## A table of elastic constant C44 and effective hole mass for crystals that contain hafnium

Below are the elastic constant C44 and effective hole mass of 9 crystals that contain hafnium. None of these numbers comes from experiment. They were all calculated in the unnamed plane-wave code at the PBEsol level.

```
crystal         structure  C44 (GPa)  hole mass (mₑ)
Hf3Si3N8               R3      71.93           1.548
HfSi4C5               I-4     132.80           1.239
Sr2HfPbO6           Fm-3m      55.51           1.234
ZrHfSn2O6             R3m      43.13           0.892
HfNiSi       half-Heusler      93.46           0.723
HfGeN2                R3m      87.84           0.577
HfTiPb2O6            P4mm      31.21           0.524
Hf2SN2           P6_3/mmc      84.95           0.426
Hf4PdPt3Ge4         P-43m      81.53           0.363
```

In this table, knowing the effective hole mass of a crystal tells you little about its elastic constant C44. The two are not clearly linked. Split the table in two. The 3 crystals that contain oxygen have a mean elastic constant C44 of 43.28 GPa. The others have a mean of 92.09 GPa.